## Table of distance to the site's neighbours, substitution energy and maximum gap near the Fermi level for zinc-doped crystals

The table below lists the distance to the site's neighbours, substitution energy and maximum gap near the Fermi level of 10 zinc-doped crystals, calculated with r2SCAN+rVV10 in the unnamed code.

| crystal | crystal structure | defect | mean distance to neighbours (Å) | substitution energy (eV) | max. gap near the Fermi level (eV) |
|---|---|---|---|---|---|
| BN | P6_3/mmc | Zn-doped, cell of 48 atoms | 1.868 | 6.749 | 3.5 |
| AlGa3O6 | R3 | Zn-doped, cell of 40 atoms | 2.057 | 3.248 | 4.0 |
| MoS2 | P6_3/mmc | Zn-doped, cell of 54 atoms | 2.491 | 5.350 | 0.3 |
| SiN2 | Pa-3 | Zn-doped, cell of 48 atoms | 2.002 | 5.630 | 4.6 |
| MgGa2O4 | Imma | Zn-doped, cell of 56 atoms | 1.947 | 3.487 | 3.3 |
| GaBO3 | R-3c | Zn-doped, cell of 40 atoms | 1.773 | 6.486 | 4.1 |
| PbTe | rock salt | Zn-doped, cell of 32 atoms | 3.179 | 0.714 | 0.9 |
| CaF2 | fluorite | Zn-doped, cell of 24 atoms | 2.266 | 5.643 | 7.0 |
| GaAlAs2 | Cm | Zn-doped, cell of 36 atoms | 2.434 | 1.000 | 1.6 |
| CdGeP2 | I-42d | Zn-doped, cell of 32 atoms | 2.343 | 1.220 | 1.3 |

Crystals with a larger distance to the site's neighbours tend to have a lower substitution energy, although the relation is not strict. Against this tendency, Zn-doped CaF2 has a larger distance to the site's neighbours than Zn-doped MgGa2O4 (2.266 Å and 1.947 Å) but a higher substitution energy (5.643 eV and 3.487 eV). Another case of this kind concerns Zn-doped MoS2 and Zn-doped AlGa3O6. The distance to the site's neighbours of Zn-doped MoS2, at 2.491 Å, is larger than the 2.057 Å found for Zn-doped AlGa3O6. Nevertheless, its substitution energy is higher, with 5.350 eV compared with 3.248 eV. The distance to the site's neighbours ranges from 1.773 Å for Zn-doped GaBO3 to 3.179 Å for Zn-doped PbTe.

Only neutral defects are treated, and the pure elements serve as the reservoir for exchanged atoms.